Computed minimum direct gap and ionisation energy of selected films that contain germanium

Listed are 7 films that contain germanium together with their minimum direct gap and ionisation energy. The values were calculated in SIESTA 5.4.2 with LDA. The structural parameters on which these values rest were obtained in an earlier relaxation with PBE.

```json
[
  {"crystal": "Si3Ge(010)", "crystal structure": "Imm2", "film": "19.3 Å, H-capped", "minimum direct gap (eV)": 0.486, "ionisation energy (eV)": 4.5},
  {"crystal": "SiGe5(11-20)", "crystal structure": "P3m1", "film": "8.1 Å, H-capped", "minimum direct gap (eV)": 1.345, "ionisation energy (eV)": 4.6},
  {"crystal": "SiGe(11-20)", "crystal structure": "R-3m", "film": "7.9 Å, H-capped", "minimum direct gap (eV)": 1.083, "ionisation energy (eV)": 4.7},
  {"crystal": "GeSn(010)", "crystal structure": "P2_1/m", "film": "6.6 Å, H-capped", "minimum direct gap (eV)": 0.947, "ionisation energy (eV)": 4.7},
  {"crystal": "Ge4Se5S3(100)", "crystal structure": "C2", "film": "10.2 Å", "minimum direct gap (eV)": 1.197, "ionisation energy (eV)": 5.7},
  {"crystal": "GeSe2(110)", "crystal structure": "I-42d", "film": "8.5 Å", "minimum direct gap (eV)": 1.440, "ionisation energy (eV)": 6.2},
  {"crystal": "Ga2Ge2O7(001)", "crystal structure": "C2/c", "film": "13.9 Å", "minimum direct gap (eV)": 2.534, "ionisation energy (eV)": 7.6}
]
```

Crystals with a higher ionisation energy tend, on the whole, to have a larger minimum direct gap as well. The tendency does not hold for SiGe(11-20) and SiGe5(11-20). With an ionisation energy of 4.7 eV, SiGe(11-20) exceeds SiGe5(11-20) (4.6 eV) in this respect, but its minimum direct gap of 1.083 eV is smaller than that of SiGe5(11-20), which is 1.345 eV. Separating the 3 crystals that contain silicon from the others gives mean minimum direct gap values of 0.971 eV and 1.529 eV respectively.